# Crystals that contain silicon and their volume per atom, maximum atomic spin moment and formation energy

Calculations with PBE+U in VASP gave the volume per atom, maximum atomic spin moment and formation energy of 13 crystals that contain silicon. The table shows the results. The column for mean atomic mass does not come from the calculations. It is taken from the formula.

| crystal | mean atomic mass (u) | volume per atom (Å³) | max. spin moment of an atom (μB) | formation energy (eV/atom) |
|---|---|---|---|---|
| Mg3NiSi4O12 (C2) | 22 | 11.1 | 1.8 | -3.04 |
| V2SiO5 (Cmc2_1) | 26 | 11.0 | 1.9 | -2.70 |
| Ca2Cr2SiO7 (P-42_1m) | 27 | 13.5 | 2.8 | -2.75 |
| CsCoSi3O8 (C2) | 31 | 16.1 | 3.1 | -2.77 |
| Cs2Fe2Si2O7 (P-31m) | 42 | 13.6 | 3.8 | -2.26 |
| FeAgSiO4 (Pnma) | 37 | 11.9 | 4.3 | -1.98 |
| KFeSi2O6 (C2/c) | 25 | 11.9 | 4.3 | -2.70 |
| Eu2Zn5Si3 (P4mm) | 72 | 19.0 | 6.7 | -0.35 |
| Eu2CoSi2O7 (P-42_1m) | 44 | 14.3 | 6.7 | -3.06 |
| Gd3Si2S8Br (C2/c) | 62 | 22.9 | 6.9 | -1.76 |
| GdIr2Si (Pnma) | 142 | 17.2 | 6.9 | -0.82 |
| GdHf2SiC (Cmcm) | 111 | 19.6 | 6.9 | -0.38 |
| Gd2Pd7Si3 (P6/mmm) | 95 | 17.6 | 6.9 | -0.73 |

The mean atomic mass and the maximum atomic spin moment tend to rise together. A higher mean atomic mass usually goes with a larger maximum atomic spin moment. An exception is CsCoSi3O8. Its mean atomic mass of 31 u is higher than the 25 u of KFeSi2O6. Its maximum atomic spin moment of 3.1 μB is smaller than the 4.3 μB of KFeSi2O6. A mean maximum atomic spin moment of 3.6 μB holds for the 8 crystals that contain oxygen. The other crystals have a mean maximum atomic spin moment of 6.9 μB.